**Mean nearest-neighbour distance and formation energy across crystals of space group Immm**

Below you'll find mean nearest-neighbour distance and formation energy for 13 crystals of space group Immm. These are calculated values (PBEsol, run in the unnamed plane-wave code).

```
crystal   mean nearest-neighbour distance (Å)  formation energy (eV/atom)
YSc2N3                                 2.2538                      -1.938
Li3Au2F5                               1.9768                      -1.910
Y3Al2N5                                2.2124                      -1.319
V3CN2                                  2.0196                      -0.970
Lu2AlSi2                               2.6181                      -0.744
HfTa6C7                                2.2217                      -0.741
Y2Ni2Ge                                2.6180                      -0.661
V3GeS8                                 2.2744                      -0.639
Y3Ga8                                  2.6194                      -0.590
In3SbTe2                               3.0191                      -0.215
AlSb                                   2.8129                       0.027
In3Ag                                  2.9186                       0.037
MnCu2                                  2.5253                       0.137
```

The formation energy ranges from -1.938 eV/atom for YSc2N3 up to 0.137 eV/atom for MnCu2. Crystals with a larger mean nearest-neighbour distance mostly have a higher formation energy as well, though not in every case. One exception is YSc2N3 compared with V3CN2: the mean nearest-neighbour distance of YSc2N3 is larger (2.2538 Å against 2.0196 Å), but its formation energy is lower, at -1.938 eV/atom against -0.970 eV/atom. For the 3 crystals that contain nitrogen, the mean formation energy is -1.409 eV/atom. For all the others it is -0.530 eV/atom.